The following table gathers the distance to the site's neighbours and substitution energy of 11 vanadium-doped crystals. All values come from calculations with SevenNet-l3i5, carried out in SevenNet.

| crystal | crystal structure | defect | mean distance to neighbours (Å) | substitution energy (eV) |
|---|---|---|---|---|
| TiAl | C2/m | V-doped, cell of 36 atoms | 2.82 | 0.5 |
| WMo | C2/m | V-doped, cell of 24 atoms | 2.72 | -0.2 |
| HfTi7Si8 | Pm | V-doped, cell of 32 atoms | 2.60 | 0.7 |
| CrSi2 | I4/mmm | V-doped, cell of 27 atoms | 2.52 | 0.1 |
| Si6Ge5C | P3m1 | V-doped, cell of 36 atoms | 2.40 | 2.2 |
| TaNb2CN2 | P-6m2 | V-doped, cell of 24 atoms | 2.24 | 0.7 |
| MoC | P6_3/mmc | V-doped, cell of 32 atoms | 2.17 | -0.2 |
| ScTaN2 | P6_3/mmc | V-doped, cell of 32 atoms | 2.16 | 2.9 |
| TiN | rock salt | V-doped, cell of 32 atoms | 2.10 | 1.7 |
| TiSiC2 | P3m1 | V-doped, cell of 36 atoms | 1.94 | 0.4 |
| SrLiTiH6 | F-43m | V-doped, cell of 36 atoms | 1.76 | 0.3 |

The substitution energy does not appear to follow the distance to the site's neighbours in any clear way across this table. With 2.17 Å and 2.16 Å, V-doped MoC and V-doped ScTaN2 hardly differ in distance to the site's neighbours, and yet the substitution energy of V-doped MoC, -0.2 eV, is clearly distinct from that of V-doped ScTaN2, 2.9 eV. Among the crystals, 3 contain nitrogen. Their substitution energy averages 1.8 eV, and that of the others averages 0.5 eV.